Crystals that contain aluminium compared by linear thermal expansion coefficient at 300 K and bulk modulus

We calculated the linear thermal expansion coefficient at 300 K and bulk modulus of 8 crystals that contain aluminium with PBEsol. The calculations used Quantum ESPRESSO. The table gives the results.

```
crystal               linear thermal expansion at 300 K (×10⁻⁶/K)  bulk modulus (GPa)
AlRu2W (Heusler)                                             7.70              279.52
ZnAlRh2 (P4/mmm)                                             9.16              208.74
Al4RuOs (Cmmm)                                               7.70              188.21
Al2Pt (antifluorite)                                         8.12              137.79
LiAl2Ru (Heusler)                                           10.45              131.08
Al2Au (antifluorite)                                        10.21              115.06
Ba3Al3SiGe2H3 (R3)                                          12.20               51.72
Al3InSb4 (P-43m)                                             4.36               51.25
```

The largest linear thermal expansion coefficient at 300 K in the table belongs to Ba3Al3SiGe2H3 (12.20 ×10⁻⁶/K). The smallest linear thermal expansion coefficient at 300 K belongs to Al3InSb4 (4.36 ×10⁻⁶/K). Linear thermal expansion coefficient at 300 K and bulk modulus vary without a clear pattern across the table.